This table holds degree of spin polarisation near the Fermi level, density of states near the Fermi level and net spin moment per atom for 10 crystals of four elements, all calculated in VASP at the r2SCAN level. All structures were relaxed with PBEsol before these calculations.

```
crystal,degree of spin polarisation (%),DOS within 0.2 eV of the Fermi level (states/eV per atom),net moment per atom (μB)
MgVPBr (Pmm2),96.1,0.39,0.7
VAlFeCo (F-43m),93.5,0.53,0.2
MnNi5PdPt (Pmmm),63.4,0.89,1.0
MnCoNi5Cu (Pmmm),54.3,0.67,1.0
La2AlFeO6 (P4/mmm),52.8,0.23,0.2
MnFe2Pd5Pt2 (P4mm),43.4,0.76,1.2
MnFeCo2Ni (Fmm2),37.3,0.89,1.9
Al4CoNiIr2 (P4/mmm),32.0,0.33,0.1
Al3CoNiRh (P4mm),23.3,0.30,0.1
MnFeMo4B4 (P4/m),8.4,0.38,0.5
```

Averaged over the 4 crystals that contain aluminium, net spin moment per atom is 0.2 μB. Over the remaining crystals it is 1.1 μB. In most pairs of crystals, the one with the higher density of states near the Fermi level also has the larger net spin moment per atom. Al4CoNiIr2 and La2AlFeO6 break the pattern. Density of states near the Fermi level: 0.33 states/eV per atom for Al4CoNiIr2, 0.23 states/eV per atom for La2AlFeO6. Net spin moment per atom: 0.1 μB for Al4CoNiIr2, 0.2 μB for La2AlFeO6, so the net spin moment per atom of Al4CoNiIr2 is smaller.